A table of minimum direct gaps for crystals of space group Pm

This table gathers calculated values of minimum direct gaps for 16 crystals of space group Pm. The calculations used r2SCAN+rVV10 and were run in VASP 6.6.1. The crystal structures were relaxed beforehand with PBE+D3(BJ). The mean atomic mass comes from the formula alone and needs no calculation.

| crystal | mean atomic mass (u) | minimum direct gap (eV) |
|---|---|---|
| Bi2Sb2Te2Se3S | 118.6 | 0.76 |
| CdGeI4 | 115.4 | 2.57 |
| ScBiSb2Te3Se3 | 111.7 | 0.95 |
| W2Mo2TeSe7 | 103.3 | 1.03 |
| W3MoSe6S2 | 98.8 | 1.23 |
| Mo4Te5S3 | 93.2 | 1.03 |
| NbBiSe2S2 | 87.3 | 0.32 |
| Zr3HfSe6S2 | 82.5 | 0.52 |
| Mo4Se7S | 80.7 | 1.18 |
| TaGaSe2S2 | 78.8 | 0.26 |
| Mo4Te3S5 | 77.2 | 1.10 |
| LuVAs2Cl2 | 74.4 | 0.70 |
| GeSnSe2S2 | 68.9 | 0.61 |
| Sn2SeS3 | 68.8 | 1.38 |
| LaVAs2Cl2 | 68.4 | 0.81 |
| WMoS4 | 68.0 | 1.73 |

In this table, the minimum direct gap and the mean atomic mass show no clear relation.